# Calculated outward shift of the neighbours and maximum shift of a host atom across point defects in crystals that contain indium

We compute the outward shift of the neighbours and maximum shift of a host atom of 12 point defects in crystals that contain indium with PET-OMat-S, using UPET 0.3.1, and collect the results in the table.

| crystal | crystal structure | defect | mean outward shift of neighbours (Å) | max. shift of a host atom (Å) |
|---|---|---|---|---|
| Ti4AlInC2 | P-6m2 | Al-on-Ti antisite (site 1 of 2), cell of 32 atoms | 0.014 | 0.0 |
| Al5GaIn2N8 | P3m1 | N vacancy (site 7 of 8), cell of 47 atoms | 0.018 | 0.1 |
| Ga2In2SbAs3 | Pm | Ga-on-As antisite (site 3 of 3), cell of 32 atoms | −0.043 | 0.1 |
| In7As6P | R3 | P-on-In antisite (site 2 of 3), cell of 28 atoms | −0.185 | 0.2 |
| YAl6GaIn4N12 | P1 | N vacancy (site 2 of 12), cell of 23 atoms | 0.005 | 0.2 |
| AlGa4InP6 | P3m1 | Al-on-P antisite (site 2 of 6), cell of 36 atoms | 0.089 | 0.2 |
| In4AgSbSe8 | R3m | Sb-on-In antisite (4-fold site), cell of 28 atoms | 0.087 | 0.3 |
| AlIn2Sb3 | I-4m2 | Al vacancy, cell of 29 atoms | −0.298 | 0.3 |
| YScGaInN4 | P2/m | Y vacancy, cell of 31 atoms | 0.108 | 0.3 |
| ScIn2N3 | Cmc2_1 | Sc vacancy, cell of 23 atoms | 0.276 | 0.3 |
| ScInO3 | R32 | In vacancy, cell of 39 atoms | 0.235 | 0.3 |
| In4Te5S | Cm | Te vacancy (site 3 of 3), cell of 29 atoms | −0.441 | 0.6 |

The outward shift of the neighbours does not follow the maximum shift of a host atom in any clear way here.